The table lists band gaps for 7 crystals that contain phosphorus, calculated at the LDA level with PySCF 2.15.1. The geometries were relaxed with HSE06 prior to these calculations. Unlike the other columns, the mean atomic mass follows directly from the formula.

\begin{tabular}{lrr}
\hline
crystal & mean atomic mass (u) & band gap (eV) \\
\hline
Ga4Sb3P (P-43m) & 84.39 & 0.000 \\
Cd4SiGe3As4P4 (P1) & 69.95 & 0.322 \\
Cd2SiGeAs2P2 (P1) & 67.17 & 0.585 \\
CdSiAsP (Cc) & 61.60 & 1.093 \\
GaP (zinc blende) & 50.35 & 1.467 \\
Mg3PN (Pm-3m) & 23.58 & 1.729 \\
BP (zinc blende) & 20.89 & 1.288 \\
\hline
\end{tabular}

The band gap tends to run against the mean atomic mass: a higher mean atomic mass usually comes with a smaller band gap. The tendency does not hold for GaP and BP. With a higher mean atomic mass (50.35 u against 20.89 u), GaP still has a larger band gap (1.467 eV against 1.288 eV). The band gap of Mg3PN, 1.729 eV, is the largest band gap listed, while that of Ga4Sb3P, 0.000 eV, is the smallest band gap.

Whether all of these crystals can be made is beyond what such calculations show. A few exist only as computed structures.